### Maximum shift of a host atom, outward shift of the neighbours and density of states near the Fermi level of point defects in crystals that contain sodium

10 point defects in crystals that contain sodium, maximum shift of a host atom, outward shift of the neighbours and density of states near the Fermi level. All values calculated with r2SCAN in VASP 6.6.1.

| crystal | crystal structure | defect | max. shift of a host atom (Å) | mean outward shift of neighbours (Å) | DOS within 0.4 eV of the Fermi level (states/eV per atom) |
|---|---|---|---|---|---|
| Ba3NaN | P6_3/mmc | N vacancy, cell of 29 atoms | 0.25 | 0.24 | 0.84 |
| Na3InO2 | Pmmm | In vacancy, cell of 23 atoms | 0.44 | 0.20 | 0.20 |
| Na2TaZnO4 | P-6m2 | Na-on-Zn antisite, cell of 32 atoms | 0.17 | 0.17 | 0.10 |
| Na2H | CdI2 type | H vacancy, cell of 26 atoms | 0.06 | 0.06 | 0.19 |
| NaAu2 | cubic Laves | Na-on-Au antisite, cell of 24 atoms | 0.08 | 0.01 | 0.25 |
| NaPt3B | P6/mmm | Na vacancy (20-fold site), cell of 29 atoms | 0.35 | -0.03 | 0.28 |
| NaCu4S4 | P-3m1 | Na vacancy, cell of 35 atoms | 0.09 | -0.03 | 0.30 |
| NaAlSi | P4/nmm | Na vacancy, cell of 23 atoms | 0.13 | -0.05 | 0.18 |
| Th3Na | Cu3Au type | Na vacancy, cell of 31 atoms | 0.07 | -0.07 | 1.37 |
| Na2CdPb | F-43m | Cd vacancy, cell of 31 atoms | 0.48 | -0.24 | 0.21 |

For these crystals, density of states near the Fermi level and outward shift of the neighbours are not related in any evident way.